Listed below are 10 point defects in crystals that contain chlorine. Their change in volume per atom, gap between filled and empty levels and maximum atomic spin moment were calculated in VASP 6.6.1 with r2SCAN.

```
crystal     crystal structure                      defect  change in volume (%)  gap between filled and empty levels (eV)  max. spin moment of an atom (μB)
Rb2SnCl6                Fm-3m  Al-doped, cell of 36 atoms                  -1.8                                      0.00                               0.1
BaCl2                fluorite  Na-doped, cell of 24 atoms                  -1.5                                      0.00                               0.1
TlCl                     Cmcm  Se-doped, cell of 24 atoms                  -0.2                                      0.19                               0.4
BaClF                  P4/nmm                     12.5% O                   0.6                                      1.62                               0.7
KCl                 CsCl type   S-doped, cell of 32 atoms                   0.6                                      0.00                               0.5
Ca2Br3Cl                   Pm  Bi-doped, cell of 24 atoms                   1.2                                      1.41                               0.4
KNaCl2                 P4/mmm  Se-doped, cell of 32 atoms                   1.2                                      0.96                               0.5
Rb2ZnNiCl6              P-3m1  Cs-doped, cell of 30 atoms                   1.2                                      2.49                               1.6
MnH4Cl2O2                C2/m  Br-doped, cell of 36 atoms                   1.9                                      3.03                               4.6
CaCl2                    Pnnm                    12.5% Sb                   3.0                                      1.48                               0.4
```

Change in volume per atom ranges from -1.8 % for Al-doped Rb2SnCl6 to 3.0 % for CaCl2 with 12.5% Sb. Mostly, a crystal with a larger change in volume per atom also has a larger gap between filled and empty levels. For Se-doped KNaCl2 the change in volume per atom is larger than for BaClF with 12.5% O (1.2 %, 0.6 %), but the gap between filled and empty levels is smaller (0.96 eV, 1.62 eV).